## Crystals that contain oxygen compared by density and mean nearest-neighbour distance

For 16 crystals that contain oxygen, the table gives density and mean nearest-neighbour distance. The values come from PBEsol calculations that I run in GPAW. Unlike the other columns, the mean atomic mass follows directly from the formula.

```
crystal,structure,density (g/cm³),mean nearest-neighbour distance (Å),mean atomic mass (u)
Sr4Te3O,Pm-3m,4.763,3.196,93.7
AgAuO2,Cmcm,9.558,2.127,84.2
ZrHfPb2O6,P4/mmm,9.201,2.235,78.0
Ta2Sn2O7,Fd-3m,7.923,2.075,64.7
TaAg2SbO6,R-3,8.610,2.057,61.4
La2MgBiO6,R-3,7.189,2.150,60.7
TaSbO5,P2/m,7.443,1.942,54.7
ZrHf2TiO8,Amm2,8.097,2.009,52.0
Y4P2O3,P-6m2,4.846,2.398,51.7
CuRhO2,R-3m,7.032,1.890,49.6
SrTe2O6,Cmcm,5.820,2.001,48.8
Sr3Sc2ZrO9,P-3m1,4.728,2.208,39.2
SnSiO4,Cmmm,5.861,1.844,35.1
GeO2,Pa-3,6.619,1.928,34.9
MgZn2O3,R3,4.747,1.970,33.8
V2O3,R-3m,2.733,1.763,30.0
```

On the whole, the mean atomic mass rises with the density: where the density is higher, the mean atomic mass tends to be higher too. ZrHf2TiO8 and Sr4Te3O go against this: ZrHf2TiO8 has the higher density (8.097 g/cm³ against 4.763 g/cm³), yet its mean atomic mass is lower, 52.0 u against 93.7 u. Density is mean atomic mass over volume per atom, so Sr4Te3O ends up less dense than ZrHf2TiO8 despite its heavier atoms. Its volume per atom is 32.7 Å³, against 10.7 Å³ for ZrHf2TiO8. Sr4Te3O and Sr3Sc2ZrO9 have nearly the same density, 4.763 g/cm³ and 4.728 g/cm³, but their mean atomic mass differs clearly: 93.7 u against 39.2 u.